Here is what I got for 6 point defects in crystals that contain germanium. The table lists their maximum shift of a host atom and outward shift of the neighbours, all calculated with rigid-ion Morse in LAMMPS.

```
crystal     crystal structure                               defect  max. shift of a host atom (Å)  mean outward shift of neighbours (Å)
TiSi2GeO8                Immm  Ti-on-Si antisite, cell of 36 atoms                          0.088                                  0.07
BaSrGe2O6              P4/mmm  Sr-on-Ba antisite, cell of 40 atoms                          0.035                                 -0.03
Zn2GeSnO6                  R3  Ge-on-Sn antisite, cell of 40 atoms                          0.176                                 -0.12
GeSnO4                 Pmn2_1  Sn-on-Ge antisite, cell of 24 atoms                          0.123                                  0.10
BaSrZrGeO6              F-43m  Sr-on-Ba antisite, cell of 40 atoms                          0.024                                 -0.02
MgZnGe2O6              Pmc2_1  Mg-on-Zn antisite, cell of 40 atoms                          0.021                                  0.02
```

The Sn-on-Ge antisite in GeSnO4 has the largest outward shift of the neighbours in the table at 0.10 Å, and the Ge-on-Sn antisite in Zn2GeSnO6 has the smallest outward shift of the neighbours at -0.12 Å. For these entries the maximum shift of a host atom and the outward shift of the neighbours look unrelated, at least without a clear trend one way or the other.